## Maximum zone-centre phonon frequency without LO shift and Young's modulus computed for crystals that contain germanium

Calculations with SevenNet-l3i5 in SevenNet 0.13.0 give the maximum zone-centre phonon frequency without LO shift and Young's modulus of the 20 crystals that contain germanium shown in the table.

```
crystal          structure  max. phonon at Γ, no LO shift (cm⁻¹)  Young's modulus (GPa)
Zr2HfGeSe8           P-42m                                 201.3                   36.7
TiPd4Ge              P-6m2                                 219.8                   45.1
ZnGeSbP         I2_12_12_1                                 300.6                   54.7
NiPdSiGe            Pmn2_1                                 363.9                   93.4
ZrPtGe        half-Heusler                                 188.9                   97.3
Ni3PtGe4                Pm                                 256.1                  103.0
PtIr3SiGe3              Pm                                 344.1                  105.3
NiPtSiGe            Pmn2_1                                 320.8                  107.2
PdIr3Si2Ge2             Pm                                 376.1                  110.0
Co2Ni2Si3Ge             Pm                                 386.5                  114.8
NiIr3Si3Ge              Pm                                 391.9                  117.5
Ni5Pt3Si5Ge3            Pm                                 381.5                  119.1
CoNiSiGe            Pmc2_1                                 379.1                  121.1
Ni2SiGe             Pmc2_1                                 347.0                  134.8
MnFeGe2               P2_1                                 275.0                  137.1
PdRu3Si2Ge2             Pm                                 368.4                  152.5
Co2Ir2Si3Ge             Pm                                 400.3                  157.4
TaMoSi2Ge2            C2/m                                 387.2                  221.4
TaW3Si6Ge2            C2/m                                 419.3                  238.9
W3Si5Ge               Fmm2                                 464.9                  254.9
```

The maximum zone-centre phonon frequency without LO shift and the Young's modulus tend to rise together: where the maximum zone-centre phonon frequency without LO shift is higher, the Young's modulus is usually higher too. Compare PdIr3Si2Ge2 and MnFeGe2: the maximum zone-centre phonon frequency without LO shift is 376.1 cm⁻¹ for PdIr3Si2Ge2 and 275.0 cm⁻¹ for MnFeGe2, so PdIr3Si2Ge2 has the higher maximum zone-centre phonon frequency without LO shift. Its Young's modulus, however, is lower: 110.0 GPa against 137.1 GPa. Likewise, NiIr3Si3Ge has a higher maximum zone-centre phonon frequency without LO shift than PdRu3Si2Ge2, 391.9 cm⁻¹ against 368.4 cm⁻¹, while the Young's modulus of NiIr3Si3Ge is lower than that of PdRu3Si2Ge2, 117.5 GPa against 152.5 GPa. The maximum zone-centre phonon frequency without LO shift hardly separates Ni5Pt3Si5Ge3 (381.5 cm⁻¹) from TaMoSi2Ge2 (387.2 cm⁻¹). The Young's modulus does: 119.1 GPa against 221.4 GPa. The calculations leave open whether each of these crystals can be made. Some exist only on paper.